Computed density of states near the Fermi level and work function for films with (10-11) faces

For 7 films with (10-11) faces, we calculated the density of states near the Fermi level and work function. The calculations used PBE and were carried out in CP2K. The crystal structures were relaxed beforehand with PBEsol.

<table>
<tr><th>crystal</th><th>crystal structure</th><th>film</th><th>DOS within 0.2 eV of the Fermi level (states/eV per atom)</th><th>work function (eV)</th></tr>
<tr><td>PdIr(10-11)</td><td>R-3m</td><td>9.4 Å</td><td>1.31</td><td>5.176</td></tr>
<tr><td>Ni2Cu3(10-11)</td><td>R-3m</td><td>8.6 Å</td><td>0.89</td><td>4.745</td></tr>
<tr><td>Ta2VN3(10-11)</td><td>P-62m</td><td>7.2 Å</td><td>0.48</td><td>3.878</td></tr>
<tr><td>Ti3O2(10-11)</td><td>R-3c</td><td>4.2 Å</td><td>0.74</td><td>2.875</td></tr>
<tr><td>Pd2Pt3(10-11)</td><td>R-3m</td><td>7.1 Å</td><td>1.80</td><td>5.317</td></tr>
<tr><td>NiCu4(10-11)</td><td>R-3m</td><td>4.3 Å</td><td>0.59</td><td>4.645</td></tr>
<tr><td>PtTe(10-11)</td><td>R-3m</td><td>6.8 Å</td><td>0.45</td><td>4.234</td></tr>
</table>

There is a clear tendency here. The work function is usually larger when the density of states near the Fermi level is higher. Ti3O2(10-11) and PtTe(10-11) break the pattern. The density of states near the Fermi level of Ti3O2(10-11), 0.74 states/eV per atom, is higher than the 0.45 states/eV per atom of PtTe(10-11). Even so, its work function is smaller: 2.875 eV against 4.234 eV. The work function spans a range from 2.875 eV for Ti3O2(10-11) to 5.317 eV for Pd2Pt3(10-11).